Mean nearest-neighbour distance and density for a set of crystals of space group P3m1

Below are 15 crystals of space group P3m1. Their mean nearest-neighbour distance and density come from LDA calculations run in SIESTA. The mean atomic mass is read off the formula, so it does not depend on the calculations.

```
crystal      mean atomic mass (u)  mean nearest-neighbour distance (Å)  density (g/cm³)
MgCdS2                         50                               2.4511              3.6
GaInAsP                        73                               2.4221              5.1
GaIn3Se3S                      85                               2.5636              5.4
ScAlGaN3                       31                               2.0938              5.4
GaInSbAs                       95                               2.5990              5.6
MgCdHgTe3                     120                               2.7798              6.0
Co2SeS                         57                               2.1422              6.1
InBSb2                         92                               2.4188              6.1
Cd2HgSeS2                      95                               2.5250              6.2
ZrSn3Te3Se5                   102                               2.7981              6.3
Sn3TeSe5                       98                               2.7670              6.3
CuI                            95                               2.5869              6.4
Hg4TeSe2S                     140                               2.6185              8.1
TaWSe2S2                       98                               2.4634              8.7
W3MoTe2Se6                    115                               2.5665              9.2
```

Crystals with a higher density mostly have a higher mean atomic mass as well, though not in every case. One case against the tendency: CuI has a density of 6.4 g/cm³ and MgCdHgTe3 one of 6.0 g/cm³, but the mean atomic mass of CuI (95 u) is lower than that of MgCdHgTe3 (120 u). The density of MgCdHgTe3 is lower than that of CuI even though its atoms are heavier. The reason is that they take up more room, 33.248 Å³ per atom against 24.782 Å³. Density is mean atomic mass divided by volume per atom, so the extra volume more than offsets the extra mass.